Table of density of states near the Fermi level and work function for films with (100) faces

For 14 films with (100) faces, the density of states near the Fermi level and work function were calculated with LDA using SIESTA. The results are collected in the following table. The underlying structures are those obtained from an earlier relaxation with PBEsol.

| crystal | crystal structure | film | DOS within 0.2 eV of the Fermi level (states/eV per atom) | work function (eV) |
|---|---|---|---|---|
| Ni2Ir3(100) | C2/m | 7.5 Å | 1.593 | 5.5 |
| Hf4CuAg(100) | C2/m | 11.3 Å | 1.500 | 3.6 |
| TiNb(100) | Cmmm | 4.8 Å | 1.476 | 3.2 |
| NiPtMo(100) | Imm2 | 4.0 Å | 1.234 | 4.9 |
| MnCoAs(100) | Pmm2 | 8.8 Å | 1.013 | 4.2 |
| IrO2(100) | rutile | 4.5 Å | 0.943 | 6.3 |
| TiAl3(100) | I4/mmm | 5.7 Å | 0.885 | 4.2 |
| Sc3RuC4(100) | Immm | 4.9 Å | 0.755 | 3.3 |
| BaPd2As2(100) | I4/mmm | 4.5 Å | 0.538 | 3.4 |
| Nb2GeAsP2(100) | – | 8 Å, Ge at the surface | 0.505 | 4.1 |
| NiPtSi2(100) | Pmn2_1 | 5.2 Å | 0.433 | 4.8 |
| CoNiSi4(100) | Pmmn | 7.5 Å | 0.417 | 5.1 |
| Ni2SiGe(100) | P2_1 | 4.6 Å | 0.409 | 4.7 |
| Al4Ag(100) | C2/m | 8.2 Å | 0.316 | 4.1 |

Comparing the columns for work function and density of states near the Fermi level reveals no consistent trend.